**Elastic constant C13 and lattice parameter c of crystals of space group I-42d that contain selenium**

We calculated the elastic constant C13 and lattice parameter c of 9 crystals of space group I-42d that contain selenium with PET-OMat-S, using UPET 0.3.1, and the results are collected in the following table.

| crystal | C13 (GPa) | c (Å) |
|---|---|---|
| SiSe2 | 17.3 | 9.077 |
| GeSe2 | 14.4 | 9.529 |
| NaGaSe2 | 24.7 | 9.998 |
| SnSe2 | 10.6 | 10.568 |
| LiGaSe2 | 29.4 | 11.017 |
| Ga2SiSe | 38.0 | 11.618 |
| MgZnSe2 | 41.2 | 11.697 |
| LiInSe2 | 26.7 | 11.815 |
| Zn2TeSe | 38.4 | 11.904 |

Among the crystals considered, MgZnSe2 has the highest elastic constant C13 (41.2 GPa) and SnSe2 the lowest (10.6 GPa). The lattice parameter c tends to be larger where the elastic constant C13 is higher, although the trend is not strict.

An exception is SiSe2: its elastic constant C13 (17.3 GPa) is higher than that of SnSe2 (10.6 GPa), yet its lattice parameter c (9.077 Å) is smaller than that of SnSe2 (10.568 Å). Ga2SiSe and LiInSe2 likewise do not follow the tendency. With 38.0 GPa, the elastic constant C13 of Ga2SiSe is higher than the 26.7 GPa of LiInSe2, but its lattice parameter c (11.618 Å) is smaller than that of LiInSe2 (11.815 Å). Down the group, the elastic constant C13 decreases at each step: SiSe2 17.3 GPa, GeSe2 14.4 GPa, SnSe2 10.6 GPa.